In the table, 19 point defects in crystals that contain selenium are given with their gap between filled and empty levels and maximum atomic spin moment, which were obtained from PBEsol calculations in Quantum ESPRESSO 7.5.

```
crystal,crystal structure,defect,gap between filled and empty levels (eV),max. spin moment of an atom (μB)
Zn6Te3SeS2,P3m1,"Zn vacancy (site 3 of 6), cell of 35 atoms",0.00,0.00
Sb2Te2Se,–,"Sb vacancy (next to 6 Te), sheet, cell of 34 atoms",0.00,0.06
Be3CdSe3S,R3m,"Cd-on-S antisite, cell of 32 atoms",0.30,0.11
RbAuSe,Cmcm,"Au-on-Se antisite, +1.6% biaxial strain in the (100) plane, cell of 24 atoms",0.09,0.11
Ca4Sb2Se,P-6m2,25% Sn,0.00,0.12
Na3CaYSe4,P-43m,"Pb-doped, cell of 36 atoms",0.17,0.12
Zn2SeS,P-4m2,"Zn-on-S antisite, cell of 32 atoms",0.00,0.15
Na3AsSe3,P2_13,"Si-doped, cell of 28 atoms",0.53,0.19
MgZnSe2,R3m,7.14% P,0.00,0.22
Zn4CdSe4S,R3m,"Sb-doped, cell of 30 atoms",0.15,0.22
ZnSe2,Pa-3,"Br-doped, cell of 24 atoms",0.02,0.35
NbSe2Br2,–,"Ti-doped, sheet, cell of 30 atoms",0.46,0.35
Li4PbSe2I2,P4/mmm,"Pb-on-Se antisite, cell of 36 atoms",0.43,0.39
Zn2Hg2SeS3,P3m1,"Se-on-Hg antisite (next to 3 S and 1 Se), cell of 32 atoms",0.12,0.49
Li2H2SeO5,P2_1,5% N,0.87,0.54
ZnH4SeN2,P2_1,"N-on-Se antisite, cell of 32 atoms",0.05,0.59
CdCu2SiSe4,I-4,25% Mn,0.00,3.64
Mn2TeSe,R-3m,"Te vacancy, cell of 27 atoms",0.00,3.85
MnSe,NiAs type,"Se vacancy, cell of 35 atoms",0.00,3.94
```

When the maximum atomic spin moment and the gap between filled and empty levels are compared across the table, no consistent relation is found. Among the listed crystals, the maximum atomic spin moment is largest for the Se vacancy in MnSe, at 3.94 μB, and smallest for the Zn vacancy in Zn6Te3SeS2, at 0.00 μB.